**Calculated distance to the site's neighbours and change in volume per atom for point defects in crystals that contain molybdenum**

For 10 point defects in crystals that contain molybdenum I calculated the distance to the site's neighbours and change in volume per atom with CHGNet 0.3.0+D3(BJ), using the chgnet package. The results are in the table below.

| crystal | crystal structure | defect | mean distance to neighbours (Å) | change in volume (%) |
|---|---|---|---|---|
| Mo2TeSe3 | P3m1 | In-doped, cell of 24 atoms | 2.683 | 2.6 |
| WMoSe4 | P-6m2 | I-doped, cell of 24 atoms | 2.756 | 2.5 |
| WMo3S8 | Cm | Sc-doped, cell of 48 atoms | 2.505 | 1.0 |
| MoSeS | P-3m1 | Te-doped, cell of 36 atoms | 2.696 | 0.8 |
| WMoSe3S | P3m1 | Nb-doped, cell of 24 atoms | 2.562 | 0.8 |
| W3MoSe8 | Pmm2 | 6.25% Br | 2.610 | 0.6 |
| WMoS4 | P-6m2 | 6.25% Cl | 2.489 | 0.5 |
| WMo3Se3S5 | Pm | Re-doped, cell of 24 atoms | 2.431 | −0.3 |
| MoS2 | P6_3/mmc | 12.5% Cu | 2.413 | −0.5 |
| Mo3TeSe4S | Cm | P-doped, cell of 27 atoms | 2.436 | −1.0 |

On the whole, distance to the site's neighbours rises with change in volume per atom in this table, with some exceptions. One case against the trend: for Sc-doped WMo3S8 the change in volume per atom is 1.0 % and the distance to the site's neighbours is 2.505 Å, for W3MoSe8 with 6.25% Br the change in volume per atom is 0.6 % and the distance to the site's neighbours is 2.610 Å. The larger change in volume per atom here comes with the smaller distance to the site's neighbours. Distance to the site's neighbours ranges from 2.413 Å for MoS2 with 12.5% Cu up to 2.756 Å for I-doped WMoSe4.